## The mean nearest-neighbour distance, Young's modulus and density of crystals of space group P4mm that contain oxygen

For each of 10 crystals of space group P4mm that contain oxygen, the table gives the mean nearest-neighbour distance, Young's modulus and density, computed with SevenNet-0 using the SevenNet 0.13.0 code.

```
crystal       mean nearest-neighbour distance (Å)  Young's modulus (GPa)  density (g/cm³)
BaSrTiNbO6                                  2.172                 200.78             5.72
ReMoO6                                      1.822                 196.32             5.54
Sr2ZrSnO6                                   2.211                 147.30             5.54
TaNbAs2O10                                  1.736                 131.70             5.12
Sr2TiPbO6                                   2.090                 111.07             6.03
ZrTi2Pb3O9                                  2.046                  81.23             7.41
TiSnPb2O6                                   2.060                  77.92             7.54
Li2Pt4BiAsO8                                1.993                  63.42             9.45
Li2Pd4BiAsO8                                1.994                  54.14             6.65
La2SnPbO2                                   2.640                  42.26             7.19
```

The Young's modulus spans the range from 42.26 GPa for La2SnPbO2 to 200.78 GPa for BaSrTiNbO6. A higher Young's modulus tends to go with a lower density in this table. The comparison of BaSrTiNbO6 with TaNbAs2O10 goes against the trend. With 200.78 GPa to 131.70 GPa, BaSrTiNbO6 has the higher Young's modulus, but with 5.72 g/cm³ to 5.12 g/cm³, its density is the higher of the two. The 3 crystals that contain strontium have a mean Young's modulus of 153.05 GPa, against 92.43 GPa for the rest. It is worth remembering that such calculations say nothing about whether every one of these crystals can be synthesised. Some are known only as predictions.